Computed electron affinity and mean nearest-neighbour distance for films that contain aluminium

Using the unnamed code at the PBE level, I obtained the electron affinity and mean nearest-neighbour distance of 11 films that contain aluminium, as listed below.

```
crystal,crystal structure,film,electron affinity (eV),mean nearest-neighbour distance (Å)
AlAs(110),zinc blende,22.3 Å,4.3,2.4692
Al6As5P(10-10),P31m,12.1 Å,3.8,2.4262
AlInAs2(11-20),R3m,4.2 Å,3.6,2.4790
AlInO3(11-20),R3c,7.8 Å,4.8,1.9120
AlInCu2O4(10-10),P-3m1,10.8 Å,4.5,1.9007
Sc3AlN4(010),C2/m,4.7 Å,3.2,2.0180
AlP(110),zinc blende,7.8 Å,4.3,2.3464
AlGaBAs3(11-20),P3m1,9.6 Å,4.3,2.2624
Al2InN3(11-20),P3m1,6.5 Å,4.1,1.8833
Al2BiAs(11-20),P3m1,8.6 Å,3.7,2.5352
Al4BiSbAs2(11-20),R3m,6.4 Å,4.9,2.5364
```

Among these crystals, the mean nearest-neighbour distance of Al4BiSbAs2(11-20) is largest, at 2.5364 Å, while that of Al2InN3(11-20) is smallest, at 1.8833 Å. I looked for a connection between the mean nearest-neighbour distance and the electron affinity but see none that is clear. Nearly the same mean nearest-neighbour distance does not mean the same electron affinity here: Al2BiAs(11-20) has 2.5352 Å and 3.7 eV, Al4BiSbAs2(11-20) has 2.5364 Å and 4.9 eV.